### Calculated effective electron mass, effective hole mass, mean nearest-neighbour distance and band gap of crystals that contain sulfur

For 8 crystals that contain sulfur, the effective electron mass, effective hole mass, mean nearest-neighbour distance and band gap given here were calculated with PBEsol, using GPAW.

```
crystal	structure	electron mass (mₑ)	hole mass (mₑ)	mean nearest-neighbour distance (Å)	band gap (eV)
CsKS	P4/nmm	0.30	1.6	3.198	2.38
Li4Mg2Sn2SeS7	P1	0.39	0.7	2.418	2.33
K7NaS4	P-43m	0.35	3.1	3.104	2.30
Na2SrSiS4	P-42c	0.42	1.3	2.437	2.09
Na2TaNbS6	R3	0.76	0.8	2.439	1.35
Al2Ag2Se3S	C2	0.15	0.4	2.375	1.28
NaIn2AgS4	C2/m	0.15	0.9	2.650	0.84
Zn2HgSe2S	I-4m2	0.05	0.1	2.432	0.41
```

Among these crystals, CsKS has the largest mean nearest-neighbour distance, at 3.198 Å, and Al2Ag2Se3S the smallest, at 2.375 Å. Where the mean nearest-neighbour distance is larger, the effective hole mass is mostly larger as well. Not every pair follows the pattern. For CsKS and K7NaS4, the mean nearest-neighbour distances are 3.198 Å and 3.104 Å, so CsKS has the larger mean nearest-neighbour distance, yet the effective hole masses are 1.6 mₑ and 3.1 mₑ, and the effective hole mass of CsKS is the smaller one.